### A table of Poisson's ratio and Young's modulus for crystals with the cubic Laves structure

Collected here are 11 crystals with the cubic Laves structure together with their Poisson's ratio and Young's modulus, as calculated in UPET 0.3.1 with PET-OMat-S.

| crystal | Poisson's ratio | Young's modulus (GPa) |
|---|---|---|
| CsBi2 | 0.3052 | 35.46 |
| BaAl2 | 0.1599 | 88.01 |
| LuAl2 | 0.1937 | 151.01 |
| NaCu2 | 0.2929 | 73.12 |
| NaBi2 | 0.4306 | 13.34 |
| SrAl2 | 0.1404 | 102.95 |
| HfCo2 | 0.3134 | 189.32 |
| NbMo2 | 0.4220 | 97.90 |
| KBi2 | 0.3269 | 31.36 |
| NbRu2 | 0.3491 | 225.70 |
| RbBi2 | 0.3117 | 34.76 |

In this table, the Poisson's ratio and the Young's modulus show no clear relation to each other. Among these crystals, SrAl2 has the lowest Poisson's ratio, 0.1404, and NaBi2 the highest, 0.4306.